For 11 crystals that contain hydrogen I computed the static permittivity and mean nearest-neighbour distance with PBEsol. The calculations were carried out in Quantum ESPRESSO, and the table summarizes the results. The mean atomic mass column requires no calculation, as it is determined by the formula of each crystal.

<table>
<tr><th>crystal</th><th>structure</th><th>static relative permittivity</th><th>mean atomic mass (u)</th><th>mean nearest-neighbour distance (Å)</th></tr>
<tr><td>Rb2PtH6</td><td>Fm-3m</td><td>5.58</td><td>41.3</td><td>1.9494</td></tr>
<tr><td>Cs2PtH6</td><td>Fm-3m</td><td>5.83</td><td>51.9</td><td>1.9859</td></tr>
<tr><td>K2HBrO</td><td>P2_1/m</td><td>6.33</td><td>35.0</td><td>2.0331</td></tr>
<tr><td>KPH2SO3</td><td>Cm</td><td>7.03</td><td>19.0</td><td>1.5057</td></tr>
<tr><td>KH</td><td>rock salt</td><td>7.59</td><td>20.1</td><td>2.7881</td></tr>
<tr><td>RbMgHBr2</td><td>Pmmm</td><td>8.85</td><td>54.1</td><td>2.5562</td></tr>
<tr><td>KNaPdH4</td><td>I-4m2</td><td>9.60</td><td>24.6</td><td>1.9386</td></tr>
<tr><td>CsCaH3</td><td>cubic perovskite</td><td>9.63</td><td>35.2</td><td>2.4567</td></tr>
<tr><td>Sr2OsH6</td><td>Fm-3m</td><td>10.27</td><td>41.3</td><td>1.9357</td></tr>
<tr><td>Li2PtH6</td><td>Fm-3m</td><td>10.90</td><td>23.9</td><td>1.7939</td></tr>
<tr><td>BaLiH3</td><td>cubic perovskite</td><td>13.85</td><td>29.5</td><td>2.1368</td></tr>
</table>

The mean atomic masses and static permittivities in the table do not vary together in any evident manner. I find the highest static permittivity for BaLiH3 (13.85) and the lowest static permittivity for Rb2PtH6 (5.58).